The table below lists the Poisson's ratio, Young's modulus and minimum optical phonon frequency of 11 crystals of space group Pmm2, calculated at the Stillinger-Weber level with LAMMPS.

```
crystal      Poisson's ratio  Young's modulus (GPa)  min. optical phonon at Γ (cm⁻¹)
ZnCdHg2Te4             0.332                  45.23                            41.13
Hg4TeSe3               0.342                  46.29                            41.88
Cd8Te6SeS              0.288                  57.77                            31.71
Cd4Te3S                0.287                  58.86                            58.51
Zn3HgTe2Se2            0.326                  66.93                            51.70
ZnCdTeSe               0.299                  66.98                            97.14
Zn3CdTe3S              0.328                  68.23                            59.70
ZnHgSeS                0.328                  71.55                            96.50
Zn6Te2SeS3             0.342                  83.47                            43.31
Zn2Cd2SeS3             0.296                  85.89                            71.09
ZnCdSeS                0.275                  92.91                           126.15
```

- The Young's modulus ranges from 45.23 GPa for ZnCdHg2Te4 to 92.91 GPa for ZnCdSeS.
- The data suggest that the Young's modulus is generally higher for crystals with a higher minimum optical phonon frequency.
- Compare ZnCdTeSe with Zn6Te2SeS3: minimum optical phonon frequency 97.14 cm⁻¹ against 43.31 cm⁻¹, Young's modulus 66.98 GPa against 83.47 GPa. Here the higher minimum optical phonon frequency comes with a lower Young's modulus, contrary to the tendency.
- The 8 crystals that contain tellurium have a mean Young's modulus of 61.72 GPa, against 83.45 GPa for the remainder.